This file covers 10 point defects in crystals that contain nitrogen. Their density of states near the Fermi level, distance to the site's neighbours and change in volume per atom are results of calculations with PBE in the unnamed code, not measured values.

| crystal | crystal structure | defect | DOS within 0.4 eV of the Fermi level (states/eV per atom) | mean distance to neighbours (Å) | change in volume (%) |
|---|---|---|---|---|---|
| Mn3SnN | R-3m | C-doped, cell of 30 atoms | 0.733 | 1.997 | -0.66 |
| TiN | rock salt | 6.25% O | 0.421 | 2.226 | 0.37 |
| Zr2Hf2NbN5 | R3m | 16.7% Ti | 0.357 | 2.241 | -1.26 |
| Hf2TiNb3N6 | P3m1 | Se-doped, cell of 48 atoms | 0.339 | 2.444 | 2.98 |
| Hf5TiN6 | P-3m1 | Zr-doped, cell of 48 atoms | 0.327 | 2.284 | 0.12 |
| HfN | rock salt | 3.7% Zr | 0.289 | 2.307 | 0.10 |
| NbN | NiAs type | Bi-doped, cell of 36 atoms | 0.248 | 2.426 | 2.66 |
| ZrHfCN | R3m | Pb-doped, cell of 28 atoms | 0.247 | 2.509 | 3.06 |
| Sc5PN4 | R-3m | C-doped, cell of 40 atoms | 0.160 | 2.269 | 0.59 |
| Al2In6AsN7 | Cm | Pb-doped, cell of 32 atoms | 0.118 | 2.332 | 1.51 |

The change in volume per atom and the distance to the site's neighbours broadly increase together: where the change in volume per atom is larger, the distance to the site's neighbours is usually larger. The tendency does not hold for TiN with 6.25% O and HfN with 3.7% Zr. Although the change in volume per atom of TiN with 6.25% O is larger (0.37 % compared with 0.10 %), its distance to the site's neighbours, 2.226 Å, is smaller than that of HfN with 3.7% Zr, 2.307 Å. Of the crystals listed, Pb-doped ZrHfCN has the largest change in volume per atom (3.06 %) and Zr2Hf2NbN5 with 16.7% Ti the smallest (-1.26 %).